Computed values of effective electron mass and effective hole mass for crystals that contain zinc

The table below lists the effective electron mass and effective hole mass of 12 crystals that contain zinc, all of which I calculated with PBEsol in GPAW. The crystal structures used here had already been relaxed with r2SCAN.

```
crystal        structure  electron mass (mₑ)  hole mass (mₑ)
ZnPbSe2           Pmn2_1                0.45           0.677
Zn2AlCuS4          I-42m                0.18           0.595
Zn3BeS4             P3m1                0.20           0.480
ZnCd3S4               Pm                0.13           0.351
MgZnAlCuTe4          I-4                0.11           0.311
Zn2AlCuTe4         I-42m                0.09           0.235
Zn3CdHg2S6            Cm                0.09           0.219
ZnGeP2             I-42d                0.35           0.184
ZnCd3Se4              Pm                0.06           0.182
Zn2Cd2TeSe2S          P2                0.07           0.168
ZnGeAsP              P-4                0.06           0.125
ZnGeAsP       I2_12_12_1                0.06           0.121
```

Crystals with a larger effective electron mass mostly have a larger effective hole mass as well, though this is a tendency and not a strict rule. For ZnGeP2 and ZnCd3S4, the relation is reversed. The effective electron mass of ZnGeP2 is larger (0.35 mₑ against 0.13 mₑ), but its effective hole mass is smaller (0.184 mₑ against 0.351 mₑ). I split the table into the 3 crystals that contain germanium and the rest. The first group has a mean effective hole mass of 0.143 mₑ, the second one of 0.358 mₑ. Of all the crystals in the table, ZnPbSe2 has the largest effective hole mass (0.677 mₑ) and ZnGeAsP (I2_12_12_1) the smallest (0.121 mₑ).